Calculations with r2SCAN+D3(BJ) in GPAW give the mean nearest-neighbour distance and density shown here. The set holds 10 crystals that contain antimony. Mean atomic mass needs no calculation. The formula alone gives it.

```
crystal      structure  mean nearest-neighbour distance (Å)  mean atomic mass (u)  density (g/cm³)
Al4SbAs3         I-42m                               2.4774                 56.81            3.912
SbAsS2I2        Pmc2_1                               2.5857                 85.77            4.922
InSb       zinc blende                               2.8180                118.29            5.701
TaSbI            P-6m2                               2.8516                143.20            9.011
AlBSbAs            R3m                               2.2276                 58.62            4.762
AlSb          wurtzite                               2.6566                 74.37            4.266
SbAsI3Cl3           P3                               2.5063                 85.47            3.797
Sb2Te2Se          R-3m                               2.9787                115.54            6.255
Ga3SbAs2          P3m1                               2.4756                 80.13            5.444
SrSbSe2F        P4/nmm                               2.5838                 77.26            5.398
```

Mean nearest-neighbour distance and mean atomic mass tend to move together. Where the mean nearest-neighbour distance is larger, the mean atomic mass is mostly higher. Not every crystal fits. AlSb has a larger mean nearest-neighbour distance than SbAsI3Cl3 (2.6566 Å against 2.5063 Å), but a lower mean atomic mass (74.37 u against 85.47 u). Of all the crystals here, Sb2Te2Se has the largest mean nearest-neighbour distance. Its value is 2.9787 Å. The smallest mean nearest-neighbour distance is that of AlBSbAs, 2.2276 Å.